The following table contains calculated values of the distance to the site's neighbours, maximum gap near the Fermi level and substitution energy for 10 point defects in crystals that contain yttrium. The calculations were carried out in VASP with r2SCAN.

\begin{tabular}{lrrrrr}
\hline
crystal & crystal structure & defect & mean distance to neighbours (Å) & max. gap near the Fermi level (eV) & substitution energy (eV) \\
\hline
YP5 & P2\_1/m & Hf-doped, cell of 36 atoms & 2.8325 & 0.36 & 1.69 \\
Y2Sc3N5 & Immm & O-doped, cell of 30 atoms & 2.3673 & 0.59 & -3.15 \\
YSc2N3 & P2/m & O-doped, cell of 24 atoms & 2.3559 & 0.47 & -3.01 \\
YScAlInN4 & Cm & O-doped, cell of 32 atoms & 2.3407 & 1.81 & -2.15 \\
YSc3InN5 & R3m & O-doped, cell of 30 atoms & 2.3392 & 1.05 & -2.89 \\
YSc3AlN5 & Cm & C-doped, cell of 30 atoms & 2.3207 & 0.46 & 4.34 \\
Y2ScInN4 & R3m & Ti-doped, cell of 32 atoms & 2.2149 & 0.97 & -2.97 \\
La2YAlO6 & R-3 & Lu-doped, cell of 40 atoms & 2.1880 & 4.80 & -0.16 \\
YGa2N3 & P3m1 & Al-doped, cell of 24 atoms & 1.9507 & 1.81 & -1.78 \\
LuYTa2O8 & C2 & Nb-doped, cell of 24 atoms & 1.8949 & 4.17 & 0.44 \\
\hline
\end{tabular}

As a rule, the crystals with the larger maximum gap near the Fermi level are those with the smaller distance to the site's neighbours. An exception is found in O-doped YScAlInN4 and Ti-doped Y2ScInN4: O-doped YScAlInN4 has the larger maximum gap near the Fermi level of the two (1.81 eV against 0.97 eV), yet its distance to the site's neighbours is larger than that of Ti-doped Y2ScInN4 (2.3407 Å against 2.2149 Å). Of the crystals listed, Hf-doped YP5 has the largest distance to the site's neighbours, at 2.8325 Å, and Nb-doped LuYTa2O8 the smallest, at 1.8949 Å.